**Results for films with (100) faces: work function and mean nearest-neighbour distance**

For 15 films with (100) faces, we calculated work function and mean nearest-neighbour distance with PBEsol as implemented in GPAW 26.7.0, and the results are collected below.

| crystal | crystal structure | film | work function (eV) | mean nearest-neighbour distance (Å) |
|---|---|---|---|---|
| Cr2AlB2(100) | Cmmm | 4.4 Å | 4.3 | 2.00 |
| Be3Ni(100) | I4/mmm | 4.7 Å | 4.7 | 2.16 |
| CoP(100) | – | 8 Å, P at the surface | 5.2 | 2.18 |
| ZnCu6(100) | C2/m | 5.1 Å | 4.7 | 2.48 |
| Al4CuRh(100) | I422 | 9.0 Å | 4.4 | 2.48 |
| W2MoSi5As(100) | – | 12 Å, As at the surface | 4.5 | 2.52 |
| LiZrSiAs(100) | P4/nmm | 7.3 Å | 4.0 | 2.52 |
| LiAlBr4(100) | Cmmm | 4.2 Å | 6.0 | 2.54 |
| Ta3BiAs2P3(100) | – | 12 Å, Bi at the surface | 4.5 | 2.57 |
| AlCuAg2(100) | I-4m2 | 3.8 Å | 4.4 | 2.63 |
| WGe2(100) | I4/mmm | 8.3 Å | 4.8 | 2.63 |
| NbReGe4(100) | C2/m | 16.5 Å | 4.9 | 2.64 |
| AlGa2Sb3(100) | Imm2 | 6.5 Å | 4.8 | 2.65 |
| Li2CdAg(100) | F-43m | 4.6 Å | 3.5 | 2.78 |
| Y2Pd2Pb(100) | P4/mbm | 3.9 Å | 3.5 | 2.80 |

The largest mean nearest-neighbour distance in the table belongs to Y2Pd2Pb(100) (2.80 Å), the smallest to Cr2AlB2(100) (2.00 Å). Knowing the mean nearest-neighbour distance of a crystal here tells you little about its work function. Although LiZrSiAs(100) and LiAlBr4(100) share nearly the same mean nearest-neighbour distance, 2.52 Å and 2.54 Å, their work functions of 4.0 eV and 6.0 eV are clearly different.